Calculated mean nearest-neighbour distance and c-axis phonon-limited resistivity at 300 K of crystals that contain niobium

Given below are mean nearest-neighbour distance and c-axis phonon-limited resistivity at 300 K of 10 crystals that contain niobium, as calculated with r2SCAN using the unnamed code. The mean atomic mass is given by the chemical formula alone and was not calculated.

```
crystal   structure  mean nearest-neighbour distance (Å)  mean atomic mass (u)  c-axis phonon-limited resistivity at 300 K (μΩ cm)
Ta3NbN2        P3m1                               2.1724                110.63                                               13.79
Nb4CN2        I-4m2                               2.1715                 58.81                                               56.41
Nb3VCN3        P3m1                               2.1805                 47.96                                               79.56
Ta2Nb2CN       P3m1                               2.1793                 95.62                                               16.35
TiNb2N3       P-6m2                               2.1930                 45.95                                              194.88
Nb2Si     CdI2 type                               2.5321                 71.30                                               23.45
TiNb2Si2     P4/mbm                               2.5143                 57.97                                               20.55
Nb2V2CN3       P3m1                               2.1225                 42.72                                              639.12
NbS         WC type                               2.5249                 62.48                                               13.05
NbIr3      P6_3/mmc                               2.7349                167.39                                                7.09
```

The highest c-axis phonon-limited resistivity at 300 K is found for Nb2V2CN3 (639.12 μΩ cm), the lowest for NbIr3 (7.09 μΩ cm). A higher mean atomic mass mostly goes with a lower c-axis phonon-limited resistivity at 300 K here. Compare Ta2Nb2CN (mean atomic mass 95.62 u, c-axis phonon-limited resistivity at 300 K 16.35 μΩ cm) with NbS (mean atomic mass 62.48 u, c-axis phonon-limited resistivity at 300 K 13.05 μΩ cm). Ta2Nb2CN has the higher mean atomic mass, yet the higher c-axis phonon-limited resistivity at 300 K.